The table lists density of states near the Fermi level and work function for 17 films with (100) faces that contain germanium. All values were calculated with LDA in VASP. All crystal structures had been relaxed with PBE before these calculations.

```
crystal           crystal structure                    film  DOS within 0.2 eV of the Fermi level (states/eV per atom)  work function (eV)
MnGeSn(100)                  P4/nmm                  10.8 Å                                                       0.99                4.61
YAlGe(100)                     Cmcm                   4.1 Å                                                       0.43                3.79
GeSn(100)                      Pmm2        15.3 Å, H-capped                                                       0.02                4.53
Mn2SiGe(100)                   P2_1                  13.8 Å                                                       0.75                4.58
MoSiGe(100)                    I4mm                   6.6 Å                                                       0.79                4.89
Si2GeC(100)                  Pmn2_1                  11.7 Å                                                       0.11                4.96
MnGaGe(100)                  P4/nmm                   9.9 Å                                                       0.53                4.77
Si5Ge3C2(100)                 I-4m2                   5.4 Å                                                       0.41                5.19
Pt2W5Si5Ge3(100)                  –  8 Å, Pt at the surface                                                       0.75                5.14
Pd2SiGe(100)                 Pmn2_1                   5.2 Å                                                       0.37                4.81
WSiGe(100)                     I4mm                   4.9 Å                                                       0.49                5.03
W5Si5Ge3Sn2(100)                  –  8 Å, Sn at the surface                                                       0.55                4.79
CaBe2Ge2(100)                P4/nmm                   8.1 Å                                                       0.26                4.25
SrSc2HfGe2(100)                I4mm                   8.5 Å                                                       1.14                2.82
Si2Ge3Pb(100)                 I-4m2                   8.2 Å                                                       0.37                4.77
Ti2W5Si5Ge3(100)                  –  8 Å, Ti at the surface                                                       0.62                4.40
CoNiSiGe(100)                  P2_1                  13.7 Å                                                       0.55                4.86
```

Density of states near the Fermi level and work function show no clear relation in this table. Averaged over the 3 crystals that contain manganese, the density of states near the Fermi level is 0.76 states/eV per atom. Over all other crystals it is 0.49 states/eV per atom.